## Lattice parameter a and density of states near the Fermi level for a set of crystals of space group Pm-3m

I calculated the lattice parameter a and density of states near the Fermi level of 6 crystals of space group Pm-3m with BLYP in SIESTA, and the results are in the table below. I added the mean atomic mass for comparison. It comes from the formula, not from the calculations.

\begin{tabular}{lrrr}
\hline
crystal & a (Å) & DOS within 0.2 eV of the Fermi level (states/eV per atom) & mean atomic mass (u) \\
\hline
Ba3MgO & 5.6772 & 0.9 & 90.46 \\
Ca3MgO & 5.0034 & 0.6 & 32.11 \\
Sc3PbB & 4.7412 & 0.3 & 70.58 \\
Lu3InC & 4.8308 & 0.1 & 130.35 \\
Hf4BC3 & 4.7450 & 0.3 & 95.10 \\
Sr3MgO & 5.3553 & 0.8 & 60.63 \\
\hline
\end{tabular}

Ba3MgO has the largest lattice parameter a in the table, 5.6772 Å, and Sc3PbB the smallest, 4.7412 Å. On the whole, the lattice parameter a tends to be larger where the density of states near the Fermi level is higher. Sc3PbB and Lu3InC go against this. The density of states near the Fermi level of Sc3PbB is higher (0.3 states/eV per atom against 0.1 states/eV per atom), but its lattice parameter a is smaller than that of Lu3InC (4.7412 Å against 4.8308 Å). The lattice parameter a rises steadily along the series Ca3MgO 5.0034 Å, Sr3MgO 5.3553 Å, Ba3MgO 5.6772 Å, in which one element descends its group of the periodic table. Taking the 3 crystals that contain oxygen on their own, their lattice parameter a averages 5.3453 Å, against 4.7723 Å for the rest.